This table collects the calculated substitution energy and change in volume per atom of 16 point defects in crystals that contain germanium. VASP serves for all calculations, which use r2SCAN.

| crystal | crystal structure | defect | substitution energy (eV) | change in volume (%) |
|---|---|---|---|---|
| Ge3Sn3TeSe5 | P3m1 | Sb-doped, cell of 36 atoms | 1.2 | −0.542 |
| Hf2Ge | I4/mcm | Si-doped, cell of 24 atoms | −0.2 | −0.409 |
| Ru4SiGe3 | R3 | Al-doped, cell of 32 atoms | −0.1 | 0.197 |
| RuGe | P2_13 | Os-doped, cell of 32 atoms | 0.7 | 0.208 |
| Si4GeC3 | Pmm2 | Ga-doped, cell of 32 atoms | −0.7 | 0.314 |
| Nb3Ge | Pm-3n | In-doped, cell of 32 atoms | 1.2 | 1.239 |
| V3Ge | Pm-3n | Sb-doped, cell of 32 atoms | 0.5 | 1.475 |
| SiGe2C3 | Cm | In-doped, cell of 36 atoms | 1.3 | 1.560 |
| Sc4Ge3 | I-43d | In-doped, cell of 28 atoms | 1.6 | 1.596 |
| TiPdGe | P-62m | Sb-doped, cell of 27 atoms | 0.4 | 2.149 |
| Be2SiGeP4 | I-4 | Sn-doped, cell of 32 atoms | 2.5 | 2.339 |
| SiGe | I2_12_12_1 | Bi-doped, cell of 32 atoms | 1.7 | 2.493 |
| SiGe2 | I-4m2 | Bi-doped, cell of 30 atoms | 1.6 | 2.540 |
| Sc3GeN2 | P6_3/mmc | As-doped, cell of 36 atoms | 3.3 | 3.924 |
| ZrGeO4 | I4_1/a | In-doped, cell of 24 atoms | 2.9 | 3.950 |
| Mg3ZnGe2O8 | R-3m | Sb-doped, cell of 28 atoms | 2.6 | 4.035 |

The table spans change in volume per atom values between −0.542 %, for Sb-doped Ge3Sn3TeSe5, and 4.035 %, for Sb-doped Mg3ZnGe2O8. The change in volume per atom and the substitution energy follow a common trend: where the change in volume per atom is larger, the substitution energy is usually higher too. Ga-doped Si4GeC3 and Sb-doped Ge3Sn3TeSe5 illustrate a departure: the change in volume per atom is 0.314 % for Ga-doped Si4GeC3 and −0.542 % for Sb-doped Ge3Sn3TeSe5, but the substitution energy of Ga-doped Si4GeC3 (−0.7 eV) is lower than that of Sb-doped Ge3Sn3TeSe5 (1.2 eV).

The defects carry no charge, and we compute their energies with the pure elements as the reservoir for exchanged atoms.